# Computed volume per atom and density for crystals that contain yttrium

Using UPET, PET-MAD-S 1.6 calculations were carried out for 11 crystals that contain yttrium. The table holds their calculated volume per atom and density. The mean atomic mass column followed directly from each formula and was not calculated.

| crystal | volume per atom (Å³) | density (g/cm³) | mean atomic mass (u) |
|---|---|---|---|
| YRuB (P-62m) | 15.21 | 7.305 | 66.9 |
| Y3Sc4GaN8 (Pmmm) | 12.46 | 5.234 | 39.3 |
| YScSi2O7 (C2) | 12.17 | 3.747 | 27.5 |
| Y2TaNbO8 (P-4m2) | 14.69 | 5.459 | 48.3 |
| RbYCdAs2 (Cmc2_1) | 27.60 | 5.254 | 87.3 |
| YWN3 (C2/c) | 15.07 | 6.937 | 63.0 |
| YInCu2 (Heusler) | 17.99 | 7.633 | 82.7 |
| Cs2YAgCl6 (Fm-3m) | 30.88 | 3.631 | 67.5 |
| YNiSb (half-Heusler) | 21.11 | 7.064 | 89.8 |
| Y4As2Se3 (P-6m2) | 28.03 | 4.887 | 82.5 |
| YAlSe3 (R-3c) | 22.88 | 5.120 | 70.6 |

- Cs2YAgCl6 had the largest volume per atom, at 30.88 Å³, and YScSi2O7 the smallest, at 12.17 Å³.
- Where the volume per atom was larger, the mean atomic mass was usually higher too.
- Cs2YAgCl6 and YNiSb went against this tendency. Cs2YAgCl6 had the larger volume per atom (30.88 Å³ against 21.11 Å³), yet its mean atomic mass (67.5 u) was lower than that of YNiSb (89.8 u).